# Lattice parameter a and elastic constant C33, calculated for crystals of space group I4/m

For each of 6 crystals of space group I4/m, the table gives the lattice parameter a and elastic constant C33 as calculated with PET-MAD-S 1.6 in UPET 0.3.1.

```
crystal    a (Å)  C33 (GPa)
V4N5       6.397      643.6
TaNb4N5    7.062      626.0
Sc4AlN5    6.950      400.0
Sc4GaN5    7.013      368.0
Sc5PN4     7.340      313.8
Ba2CaWSe6  7.267       91.4
```

As a tendency, a larger lattice parameter a goes with a lower elastic constant C33. TaNb4N5 and Sc4AlN5 run against this: TaNb4N5 has the larger lattice parameter a (7.062 Å against 6.950 Å), yet its elastic constant C33 is higher, 626.0 GPa against 400.0 GPa.